Crystals of space group P3_1, with computed band gap on the k-point mesh and lattice parameter a

The table below lists the band gap on the k-point mesh and lattice parameter a of 6 crystals of space group P3_1, as calculated with PBE+U in VASP. Zero stands for any gap under 0.1 eV.

| crystal | gap on the k-point mesh (eV) | a (Å) |
|---|---|---|
| GdGeBO5 | 3.8 | 6.91 |
| VPbBO5 | 3.0 | 7.36 |
| Li2VOF5 | 2.9 | 4.96 |
| VCoOF5 | 1.8 | 5.32 |
| CrHg2OF5 | 1.3 | 5.73 |
| LaMnBO5 | 0.9 | 7.06 |

The band gap on the k-point mesh ranges from 0.9 eV for LaMnBO5 to 3.8 eV for GdGeBO5. The band gap on the k-point mesh and the lattice parameter a appear to vary independently of each other in this set.